**Calculated maximum gap near the Fermi level and maximum atomic spin moment for hydrogen interstitials**

The table below gives the maximum gap near the Fermi level and maximum atomic spin moment of 7 hydrogen interstitials, calculated with SCAN in VASP. Each structure had already been relaxed with PBE, and these calculations were performed on the resulting geometries.

```
crystal	crystal structure	defect	max. gap near the Fermi level (eV)	max. spin moment of an atom (μB)
Mg4NbAlO8	I-4	H interstitial, cell of 29 atoms	3.41	0.7
SnSiO4	C222_1	H interstitial, cell of 25 atoms	1.65	0.4
WO3	P4/nmm	H interstitial, cell of 33 atoms	0.56	0.4
SiO2	P4_12_12	H interstitial, cell of 25 atoms	3.95	0.4
Mg2PbS3O12	P6_3/m	H interstitial, cell of 37 atoms	3.50	0.4
CaClF	P6_3/mmc	H interstitial, cell of 25 atoms	2.73	0.4
LiYNCl	R3m	H interstitial, cell of 29 atoms	3.17	0.2
```

In terms of maximum gap near the Fermi level, the H interstitial in SiO2 (3.95 eV) and the H interstitial in WO3 (0.56 eV) mark the two ends of the range. There is no evident trend linking the maximum atomic spin moment to the maximum gap near the Fermi level across these entries.